The table lists the maximum zone-centre phonon frequency without LO shift, minimum optical phonon frequency and volume per atom of 14 crystals that contain tellurium, all calculated with PET-OMAD-S+D3(BJ) in UPET.

```
crystal,structure,"max. phonon at Γ, no LO shift (cm⁻¹)",min. optical phonon at Γ (cm⁻¹),volume per atom (Å³)
SrHfSb2Te2,P4mm,164.5,72.7,26.151
Sb2TeSeS,R3m,235.6,57.7,25.403
As2Te2S,R3m,226.3,54.8,23.021
BiSbTeSe2,R3m,182.8,53.3,27.209
BiSb3Te4Se2,Pm,171.6,49.6,28.456
ScSbTe2Se,P2_1/m,254.6,45.6,26.990
BiSb5Te6Se3,Cm,172.4,34.6,28.327
MoTeSe,P-3m1,325.2,33.1,20.735
Zn5TeS4,R3m,350.2,31.8,20.198
MoTeSe,Pmma,326.2,31.0,20.817
BiSb3Te2Se4,R3m,199.5,26.9,26.837
Mg2ZnCdTe4,P3m1,286.2,24.7,30.946
Mg3Te2Se,P3m1,310.6,18.4,29.640
KLaMgTeO6,F-43m,809.8,-209.2,12.492
```

The minimum optical phonon frequency spans from −209.2 cm⁻¹ for KLaMgTeO6 to 72.7 cm⁻¹ for SrHfSb2Te2. As the minimum optical phonon frequency grows, the maximum zone-centre phonon frequency without LO shift tends to fall, though not in every case.

Compare Sb2TeSeS and BiSb5Te6Se3: the minimum optical phonon frequency is 57.7 cm⁻¹ for Sb2TeSeS and 34.6 cm⁻¹ for BiSb5Te6Se3, while the maximum zone-centre phonon frequency without LO shift is 235.6 cm⁻¹ and 172.4 cm⁻¹. Against the tendency, the maximum zone-centre phonon frequency without LO shift of Sb2TeSeS is higher. Averaged over the 3 crystals that contain magnesium, the minimum optical phonon frequency is −55.4 cm⁻¹. The remaining crystals average 44.6 cm⁻¹. Negative entries in the phonon table stand for imaginary frequencies. Where they appear, the structure is not stable in this form.